Here we look at 6 crystals that contain vanadium. For each one, the volume per atom, elastic constant C13 and Young's modulus were computed with SevenNet-0, using SevenNet, and the results are collected in the table.

| crystal | structure | volume per atom (Å³) | C13 (GPa) | Young's modulus (GPa) |
|---|---|---|---|---|
| VFeC | P3m1 | 10.344 | 160.77 | 156.96 |
| Ca2VMnO6 | P4/mmm | 11.347 | 96.06 | 162.48 |
| VSiC2 | P3m1 | 10.686 | 159.57 | 150.99 |
| Ba3V2CdO9 | P-3m1 | 13.991 | 77.50 | 120.97 |
| Cs2BaV4O12 | P4/mmm | 20.799 | 25.36 | 35.88 |
| HfVO4 | R-3m | 10.026 | 207.49 | 223.18 |

Of all the crystals listed, HfVO4 has the highest Young's modulus and Cs2BaV4O12 the lowest Young's modulus, with 223.18 GPa and 35.88 GPa. There is a tendency here, though not a strict law. A larger volume per atom generally goes with a lower Young's modulus. Ca2VMnO6 and VFeC run against this tendency. Ca2VMnO6 has the larger volume per atom of the two (11.347 Å³ and 10.344 Å³), while its Young's modulus is higher (162.48 GPa and 156.96 GPa).